Computed distance to the site's neighbours and maximum gap near the Fermi level of tellurium-doped crystals

Calculations with PBEsol in VASP 6.6.1 supplied the distance to the site's neighbours and maximum gap near the Fermi level shown for the 18 tellurium-doped crystals in this table.

| crystal | crystal structure | defect | mean distance to neighbours (Å) | max. gap near the Fermi level (eV) |
|---|---|---|---|---|
| SrTiO3 | cubic perovskite | Te-doped, cell of 35 atoms | 2.1012 | 1.226 |
| B3AsP2 | Imm2 | Te-doped, cell of 30 atoms | 2.2144 | 0.934 |
| TiCoSb | half-Heusler | Te-doped, cell of 24 atoms | 2.4981 | 1.109 |
| Al2Se3 | Cc | Te-doped, cell of 30 atoms | 2.5255 | 1.437 |
| As2S3 | – | Te-doped, sheet, cell of 20 atoms | 2.6304 | 1.996 |
| K3Li3AsP | R3m | Te-doped, cell of 32 atoms | 2.6440 | 0.940 |
| Ga2AsP | R3m | Te-doped, cell of 28 atoms | 2.6652 | 0.823 |
| Al4SbAs2P | R3m | Te-doped, cell of 32 atoms | 2.6909 | 0.668 |
| AlAs | wurtzite | Te-doped, cell of 36 atoms | 2.6927 | 1.502 |
| GaAlAs2 | Cm | Te-doped, cell of 24 atoms | 2.6970 | 0.722 |
| AlGa2As2P | Pm | Te-doped, cell of 24 atoms | 2.6983 | 0.727 |
| Al5InP6 | C222 | Te-doped, cell of 24 atoms | 2.7112 | 1.285 |
| Al3As2P | P3m1 | Te-doped, +1.2% biaxial strain in the (0001) plane, cell of 24 atoms | 2.7138 | 0.841 |
| Al5Sb2As2P | Cm | Te-doped, cell of 30 atoms | 2.7187 | 0.795 |
| Ga3InP4 | R3m | Te-doped, cell of 32 atoms | 2.7357 | 0.782 |
| Cd6SeS5 | Cm | Te-doped, cell of 24 atoms | 2.7537 | 0.813 |
| Mg3As2 | P-3m1 | Te-doped, cell of 30 atoms | 2.9722 | 0.863 |
| NaI | rock salt | Te-doped, cell of 32 atoms | 3.1971 | 2.939 |

The maximum gap near the Fermi level and the distance to the site's neighbours show no clear relation in this table.